# Comparison of point defects in crystals that contain gallium by maximum atomic spin moment and gap between filled and empty levels

Listed are 7 point defects in crystals that contain gallium together with their maximum atomic spin moment and gap between filled and empty levels. The numbers come from calculations with PBE+D3(BJ), run in VASP 6.6.1. Be aware that the structures were not relaxed with the same method. The relaxation was done earlier with PBEsol.

```
crystal    crystal structure                                      defect  max. spin moment of an atom (μB)  gap between filled and empty levels (eV)
Al3GaO6                   Cm     far pair of N dopants, cell of 30 atoms                               0.6                                      1.07
AlGa2InO6                 R3                In vacancy, cell of 39 atoms                               0.4                                      0.03
GaAlN2                Pmc2_1                Al vacancy, cell of 31 atoms                               0.4                                      0.52
Al2GaP3                 P3m1  Al vacancy (site 1 of 2), cell of 23 atoms                               0.2                                      0.00
AlGaO3                    Cc                   P-doped, cell of 40 atoms                               0.4                                      1.12
GaAgSe2                I-42d                                    6.25% Sb                               0.2                                      0.00
Al2GaInO6                 R3  Al vacancy (site 1 of 2), cell of 39 atoms                               0.3                                      0.00
```

There is a general tendency for a larger maximum atomic spin moment to go with a larger gap between filled and empty levels. Do not expect it to hold for every pair. The trend does not hold for Al3GaO6 (far pair of N dopants) compared with P-doped AlGaO3. Although Al3GaO6 (far pair of N dopants) has the larger maximum atomic spin moment, 0.6 μB against 0.4 μB, its gap between filled and empty levels of 1.07 eV is smaller than the 1.12 eV of P-doped AlGaO3.